Using ABINIT 10.8.3 at the PBE level, I obtained the densities of states near the Fermi level of 15 crystals that contain vanadium, as listed below. I did not relax the structures again, as this had been done beforehand with PBEsol. The column of mean atomic mass needs no calculation, since the formula determines it.

| crystal | mean atomic mass (u) | DOS within 0.2 eV of the Fermi level (states/eV per atom) |
|---|---|---|
| VRuSi (half-Heusler) | 60 | 1.483 |
| V3Pt (Pm-3n) | 87 | 1.346 |
| VNiSi (half-Heusler) | 46 | 1.318 |
| VGa3 (Pm-3n) | 65 | 1.054 |
| TiVGe2 (P4/mmm) | 61 | 0.846 |
| VPtSi (half-Heusler) | 91 | 0.785 |
| TaVSe5 (I4mm) | 90 | 0.669 |
| TaVSi2 (Immm) | 72 | 0.579 |
| Ta2VP3 (P-6) | 84 | 0.486 |
| HfVN2 (P-6m2) | 64 | 0.440 |
| Ti3VO6 (Pm) | 29 | 0.412 |
| TiVB2 (P4/mmm) | 30 | 0.379 |
| Sc2TaVAl2As2 (Pm) | 66 | 0.364 |
| Hf2Nb2VC5 (R3m) | 65 | 0.343 |
| ZrVWC2 (R3m) | 70 | 0.331 |

Among these crystals, the density of states near the Fermi level of VRuSi is highest, at 1.483 states/eV per atom, while that of ZrVWC2 is lowest, at 0.331 states/eV per atom. The density of states near the Fermi level and the mean atomic mass do not appear to be related in any clear way here.